# Data on selenium-doped crystals: maximum atomic spin moment and gap between filled and empty levels

The table below gives the maximum atomic spin moment and gap between filled and empty levels of 7 selenium-doped crystals, calculated with r2SCAN in VASP 6.6.1. All crystal structures were relaxed beforehand with PBEsol.

```
crystal,crystal structure,defect,max. spin moment of an atom (μB),gap between filled and empty levels (eV)
Mg3Br4F2,I4/mmm,"Se-doped, cell of 36 atoms",0.503,1.51
MnS,R-3m,"Se-doped, cell of 28 atoms",4.273,1.40
Rb2ICl,P4/mmm,"Se-doped, cell of 32 atoms",0.472,1.04
MgF2,P4_2/mnm,"Se-doped, −1% biaxial strain in the (001) plane, cell of 24 atoms",0.529,1.04
Ba2BrClF2,P4mm,"Se-doped, cell of 24 atoms",0.503,0.80
GaAgTe2,I-42d,"Se-doped, cell of 32 atoms",0.230,0.21
LiCl,rock salt,"Se-doped, cell of 54 atoms",0.460,0.00
```

- On the whole, a larger maximum atomic spin moment goes with a larger gap between filled and empty levels.
- Se-doped MgF2 is an exception: its maximum atomic spin moment is larger than that of Se-doped Mg3Br4F2 (0.529 μB against 0.503 μB), yet its gap between filled and empty levels is smaller (1.04 eV against 1.51 eV).
- The largest gap between filled and empty levels in the table belongs to Se-doped Mg3Br4F2, at 1.51 eV, and the smallest to Se-doped LiCl, at 0.00 eV.